### Computed density of states near the Fermi level and mean nearest-neighbour distance across films that contain selenium

Using CP2K with LDA, the density of states near the Fermi level and mean nearest-neighbour distance were calculated for 8 films that contain selenium, and the table below gives the values.

```
crystal,crystal structure,film,DOS within 0.2 eV of the Fermi level (states/eV per atom),mean nearest-neighbour distance (Å)
GeSb2Te2Se2(10-11),R-3m,3.5 Å,0.46,2.74
Cd2SeS(110),P4/mmm,8.3 Å,0.17,2.69
NiTeSe(11-20),P3m1,5.6 Å,0.75,2.35
Cu2GeSe3(010),Imm2,5.8 Å,0.23,2.31
Cu3SeO2(101),–,"8 Å, Se at the surface",0.54,1.96
CuSe2(100),Pnnm,12.4 Å,0.47,2.38
Ti3SeO5(100),–,"14 Å, Se at the surface",0.30,1.96
ScBSe3(100),I-4m2,7.2 Å,0.15,2.19
```

As far as this table shows, the mean nearest-neighbour distance cannot be told from the density of states near the Fermi level.